### Crystals that contain aluminium: calculated effective electron mass and volume per atom

For 12 crystals that contain aluminium, the effective electron mass and volume per atom given below were obtained from r2SCAN calculations performed in VASP 6.6.1. The column for mean atomic mass is derived from the formula and does not depend on the calculations.

| crystal | structure | mean atomic mass (u) | electron mass (mₑ) | volume per atom (Å³) |
|---|---|---|---|---|
| LuAl4In3O12 | R3 | 40.97 | 0.3 | 10.16 |
| NaAlTeS | Pmm2 | 52.41 | 0.3 | 28.10 |
| LaLuAl2O6 | P-3m1 | 46.38 | 0.4 | 12.23 |
| AlInS3 | R-3 | 47.60 | 0.2 | 19.64 |
| Hf2Al3C2N3 | Imm2 | 50.40 | 0.4 | 10.27 |
| Al2SiO5 | P-1 | 20.26 | 0.4 | 9.16 |
| AlIn5P6 | Pmm2 | 65.58 | 0.1 | 24.75 |
| Y2ScAl8InN12 | Cm | 30.06 | 0.4 | 12.05 |
| LaLu2AlO6 | R3 | 61.18 | 0.6 | 13.14 |
| AlGaAg2Te4 | Pc | 102.86 | 0.1 | 30.67 |
| Al5InSb5As | Cm | 77.79 | 0.1 | 29.18 |
| CaAlBiO | P6_3mc | 73.01 | 0.2 | 22.58 |

- For the majority of entries, a larger volume per atom is accompanied by a higher mean atomic mass.
- NaAlTeS and CaAlBiO depart from this tendency. NaAlTeS has the larger volume per atom (28.10 Å³ against 22.58 Å³), yet its mean atomic mass (52.41 u) is lower than that of CaAlBiO (73.01 u).
- With 30.67 Å³, AlGaAg2Te4 shows the largest volume per atom of the crystals listed, whereas Al2SiO5 shows the smallest volume per atom, 9.16 Å³.
- Averaged over the 3 crystals that contain lutetium, the volume per atom is 11.84 Å³. For the remaining crystals, the mean is 20.71 Å³.